This table holds calculated maximum gap near the Fermi level and distance to the site's neighbours for 13 point defects in crystals that contain sulfur. The calculations used PBEsol and were run in GPAW 26.7.0.

| crystal | crystal structure | defect | max. gap near the Fermi level (eV) | mean distance to neighbours (Å) |
|---|---|---|---|---|
| Mn2SeS | R-3m | P-doped, cell of 28 atoms | 0.213 | 2.39 |
| Ge6Te3SeS2 | P1 | As-doped, cell of 24 atoms | 0.294 | 2.60 |
| GeSnSe2S2 | – | 25% Ga, sheet | 0.384 | 2.55 |
| Cd3Se2S | P3m1 | 8.33% Br | 0.385 | 2.86 |
| LiTaS2 | P6_3/mmc | Na-doped, cell of 32 atoms | 0.667 | 2.63 |
| TiSn4S10 | – | 10% Cl, sheet | 0.705 | 2.65 |
| BaCu2S2 | I4/mmm | Rb-doped, cell of 25 atoms | 0.714 | 3.27 |
| ZnS | zinc blende | 6.25% Co | 0.967 | 2.25 |
| BaCa2S3 | P-3m1 | As-doped, cell of 24 atoms | 0.993 | 2.94 |
| WMoS4 | – | 16.7% Ga, sheet | 0.994 | 2.47 |
| Zn2SeS | P3m1 | 5.56% Al | 1.231 | 2.35 |
| W3Se5S | – | Sb-doped, sheet, cell of 36 atoms | 1.506 | 2.76 |
| CuBS2 | I-42d | Be-doped, cell of 32 atoms | 1.692 | 2.07 |

Across the table, the maximum gap near the Fermi level and the distance to the site's neighbours vary without a clear pattern between them. Although TiSn4S10 with 10% Cl and Rb-doped BaCu2S2 match closely in maximum gap near the Fermi level (0.705 eV against 0.714 eV), their distance to the site's neighbours is clearly different (2.65 Å against 3.27 Å). Of the crystals in the table, Rb-doped BaCu2S2 has the largest distance to the site's neighbours, at 3.27 Å, and Be-doped CuBS2 has the smallest distance to the site's neighbours, at 2.07 Å.